Density and lattice parameter a for a set of crystals of space group P4/mmm that contain selenium

Here we compare 6 crystals of space group P4/mmm that contain selenium. For each one the table gives the density and lattice parameter a. The values come from PBE+rVV10L calculations in VASP.

```
crystal	density (g/cm³)	a (Å)
HfMoSe4	7.5	4.5176
HfVSe4	7.0	4.5186
ZrHfSe4	6.9	4.6322
HfSnSe4	6.9	4.6186
NaSc2AgTe2Se2	5.5	5.7076
Ca2TeSe	4.1	4.3544
```

The lattice parameter a neither rises nor falls in any clear way with the density here.